**Table of volumes per atom for crystals that contain zirconium**

For 16 crystals that contain zirconium, the table gives the volumes per atom as calculated with r2SCAN. The calculations were run in the unnamed plane-wave code. The mean atomic mass is taken from the formula of each crystal and does not come from the calculations.

| crystal | mean atomic mass (u) | volume per atom (Å³) |
|---|---|---|
| BaZrS3 (P6_3/mmc) | 65 | 25.8 |
| Zr4HfSe10 (R-3m) | 89 | 22.4 |
| Zr3TiAl3Ga (Pm) | 59 | 18.3 |
| Zr3WSi2 (Fmm2) | 86 | 17.8 |
| ZrHf3Si4S4 (I4mm) | 72 | 16.8 |
| Zr2AlN (P6_3/mmc) | 56 | 16.4 |
| ZrTi2NbSi6Ge2 (C222) | 49 | 15.2 |
| Sr3Zr2O7 (I4/mmm) | 46 | 15.0 |
| Ba4Zr3HfO12 (P4/mmm) | 60 | 14.8 |
| Ba4ZrHf2TiO12 (I4/mmm) | 62 | 14.2 |
| Zr2TaSbN4 (P-6m2) | 68 | 13.2 |
| ZrRu2Pb3O9 (Cmmm) | 71 | 13.0 |
| SrZrTiPbO6 (I-4) | 53 | 13.0 |
| Lu3ZrN4 (Pm-3m) | 84 | 12.8 |
| ZrHf2C2N (Imm2) | 81 | 12.4 |
| ZrMo3N4 (P-3m1) | 54 | 10.5 |

There is no clear connection here between the volume per atom and the mean atomic mass. The 5 crystals that contain nitrogen have a mean volume per atom of 13.1 Å³, against 16.9 Å³ for the rest.